# Calculated volume per atom and formation energy of crystals that contain silicon

The table below lists the volume per atom and formation energy of 9 crystals that contain silicon, calculated at the PBE level with the unnamed code. Densities from PBE are usually a little low, as the volumes it gives are slightly larger than measured.

\begin{tabular}{lrrr}
\hline
crystal & structure & volume per atom (Å³) & formation energy (eV/atom) \\
\hline
Si6GeSn2PbC6 & Pm & 16.1 & 0.287 \\
SiGe6Sn5 & P31m & 28.4 & 0.053 \\
SiGe & Amm2 & 22.0 & 0.023 \\
Pd2Ir2SiGe & P-6m2 & 14.4 & -0.163 \\
PdPtSi2 & P4/mmm & 14.5 & -0.246 \\
SmHfSi & I4/mmm & 23.9 & -0.490 \\
Ni5Pt3Si8 & Cm & 13.5 & -0.563 \\
Li2SiO3 & Cmc2\_1 & 10.1 & -2.536 \\
La2FeSiO6 & P-1 & 11.6 & -2.705 \\
\hline
\end{tabular}

The highest formation energy belongs to Si6GeSn2PbC6 (0.287 eV/atom) and the lowest to La2FeSiO6 (-2.705 eV/atom). A larger volume per atom tends to go with a higher formation energy, although not in every case. This does not hold for every pair. SmHfSi has the larger volume per atom (23.9 Å³ against 16.1 Å³ for Si6GeSn2PbC6), yet its formation energy is lower: -0.490 eV/atom against 0.287 eV/atom. The 4 crystals that contain germanium have a mean formation energy of 0.050 eV/atom, against -1.308 eV/atom for the remainder.